**Calculated minimum direct gap, formation energy, effective electron mass and mean nearest-neighbour distance of crystals of space group C2/m**

The table lists the minimum direct gap, formation energy, effective electron mass and mean nearest-neighbour distance of 7 crystals of space group C2/m, calculated with LDA in SIESTA.

| crystal | minimum direct gap (eV) | formation energy (eV/atom) | electron mass (mₑ) | mean nearest-neighbour distance (Å) |
|---|---|---|---|---|
| YNbO4 | 3.805 | −3.51 | 1.201 | 1.960 |
| Ge2OF5 | 3.588 | −2.42 | 0.597 | 1.841 |
| Si3GeO8 | 3.792 | −2.84 | 0.547 | 1.773 |
| W2TeS3 | 1.283 | −0.78 | 0.517 | 2.444 |
| Sn2OF5 | 2.227 | −2.48 | 0.492 | 2.015 |
| In2Ge2O7 | 1.931 | −1.84 | 0.232 | 1.827 |
| GeSnBi4Te8 | 0.319 | −0.22 | 0.109 | 3.044 |

The formation energy ranged from −3.51 eV/atom for YNbO4 to −0.22 eV/atom for GeSnBi4Te8. When the crystals were compared pairwise, the one with the larger minimum direct gap usually had the lower formation energy. For Ge2OF5 and Sn2OF5, the relation was reversed: Ge2OF5 had the larger minimum direct gap (3.588 eV, compared with 2.227 eV), yet its formation energy (−2.42 eV/atom) was higher than that of Sn2OF5 (−2.48 eV/atom).